Here we look at 9 crystals that contain tin. Their band gap and effective hole mass were calculated in VASP with mBJ, and the table below shows the results. The crystal structures used here had been relaxed beforehand with r2SCAN. Unlike the other columns, the mean atomic mass was not calculated but simply follows from the formula of each crystal.

```json
[
  {"crystal": "GeSn3Se4 (Imma)", "mean atomic mass (u)": 93, "band gap (eV)": 0.7, "hole mass (mₑ)": 0.16},
  {"crystal": "Si5Ge3Sn2 (Cm)", "mean atomic mass (u)": 60, "band gap (eV)": 0.6, "hole mass (mₑ)": 0.19},
  {"crystal": "Si10GeSn5 (P2)", "mean atomic mass (u)": 59, "band gap (eV)": 0.5, "hole mass (mₑ)": 0.19},
  {"crystal": "Si5Ge2SnC4 (R3)", "mean atomic mass (u)": 38, "band gap (eV)": 1.1, "hole mass (mₑ)": 0.43},
  {"crystal": "CaHf2SnO6 (Amm2)", "mean atomic mass (u)": 61, "band gap (eV)": 3.9, "hole mass (mₑ)": 0.90},
  {"crystal": "Ca2TiSnO6 (P4/mmm)", "mean atomic mass (u)": 34, "band gap (eV)": 3.9, "hole mass (mₑ)": 1.42},
  {"crystal": "ZrHfSn2O8 (P-1)", "mean atomic mass (u)": 53, "band gap (eV)": 4.2, "hole mass (mₑ)": 2.06},
  {"crystal": "CdSnO3 (Pnma)", "mean atomic mass (u)": 56, "band gap (eV)": 2.8, "hole mass (mₑ)": 2.23},
  {"crystal": "ZnGe2SnO7 (C2)", "mean atomic mass (u)": 40, "band gap (eV)": 4.0, "hole mass (mₑ)": 2.48}
]
```

The band gap ranges from 0.5 eV for Si10GeSn5 up to 4.2 eV for ZrHfSn2O8. Crystals with a larger effective hole mass tend to have a larger band gap as well. You can see an exception in Si10GeSn5 and GeSn3Se4: Si10GeSn5 has the larger effective hole mass of the two, 0.19 mₑ compared with 0.16 mₑ, and still its band gap (0.5 eV) is smaller than that of GeSn3Se4 (0.7 eV). The 5 crystals that contain oxygen have a mean band gap of 3.8 eV, while the others average 0.7 eV.